Computed maximum shift of a host atom and density of states near the Fermi level for point defects in crystals that contain rhenium

The table lists 10 point defects in crystals that contain rhenium with their maximum shift of a host atom and density of states near the Fermi level. All values come from r2SCAN calculations run in VASP 6.6.1.

| crystal | crystal structure | defect | max. shift of a host atom (Å) | DOS within 0.4 eV of the Fermi level (states/eV per atom) |
|---|---|---|---|---|
| ReO3 | ReO3 type | Re vacancy, cell of 31 atoms | 0.111 | 0.36 |
| ReB2 | P6_3/mmc | B vacancy, cell of 53 atoms | 0.044 | 0.26 |
| ReMo3 | P4/mmm | Mo vacancy (next to 8 Mo), cell of 31 atoms | 0.032 | 0.77 |
| ReWO6 | Cmmm | O vacancy (site 6 of 6), cell of 23 atoms | 0.336 | 0.26 |
| RuReB4 | P-6m2 | B vacancy (site 1 of 2), cell of 23 atoms | 0.049 | 0.27 |
| ReW2O9 | Cmmm | O vacancy (site 2 of 4), cell of 23 atoms | 0.358 | 0.30 |
| TaReTe2S2 | Imm2 | S-on-Re antisite, cell of 24 atoms | 0.293 | 0.36 |
| Re2C | P6_3/mmc | Re vacancy, cell of 23 atoms | 0.116 | 0.36 |
| Re3MoO12 | P4/mmm | Mo-on-Re antisite (site 2 of 2), cell of 32 atoms | 0.017 | 0.19 |
| IrRe3 | I4/mmm | Re vacancy (site 2 of 2), cell of 31 atoms | 0.062 | 0.75 |

Now compare the maximum shift of a host atom with the density of states near the Fermi level. In this table there is no clear relation between them. Take the 4 crystals that contain oxygen as one group. Their density of states near the Fermi level averages 0.28 states/eV per atom. Everything else averages 0.46 states/eV per atom. The Mo vacancy in ReMo3 has the highest density of states near the Fermi level here, 0.77 states/eV per atom. The Mo-on-Re antisite in Re3MoO12 has the lowest, 0.19 states/eV per atom.